This memo collects calculated maximum gap near the Fermi level and maximum atomic spin moment for 9 point defects in crystals that contain magnesium. The calculations were run with LDA in VASP. The crystal structures had been relaxed with r2SCAN before these calculations were run.

```
crystal	crystal structure	defect	max. gap near the Fermi level (eV)	max. spin moment of an atom (μB)
MgH2	rutile	H vacancy, cell of 47 atoms	2.06	0.0
MgGa2SiN4	I-42m	Cd-doped, cell of 40 atoms	2.51	0.1
Mg2Cd3Se5	I-4m2	Bi-doped, cell of 50 atoms	0.49	0.2
Mg3Zn5O8	Cm	Ag-doped, cell of 32 atoms	0.99	0.3
MgSe	zinc blende	Bi-doped, cell of 54 atoms	1.18	0.3
MgS	P6_3mc	Cu-doped, cell of 32 atoms	2.53	0.4
KNaMg2F6	P4/mmm	16.7% O	4.94	0.7
MgO	rock salt	Re-doped, cell of 54 atoms	3.31	0.8
MgSiN2	Pna2_1	V-doped, cell of 32 atoms	2.57	0.9
```

The maximum atomic spin moment and the maximum gap near the Fermi level mostly move in the same direction. A crystal with a larger maximum atomic spin moment usually also has a larger maximum gap near the Fermi level. One exception: Ag-doped Mg3Zn5O8 has a larger maximum atomic spin moment than Cd-doped MgGa2SiN4 (0.3 μB against 0.1 μB), while the maximum gap near the Fermi level of Ag-doped Mg3Zn5O8 is smaller (0.99 eV against 2.51 eV). The maximum atomic spin moment ranges from 0.0 μB for the H vacancy in MgH2 to 0.9 μB for V-doped MgSiN2.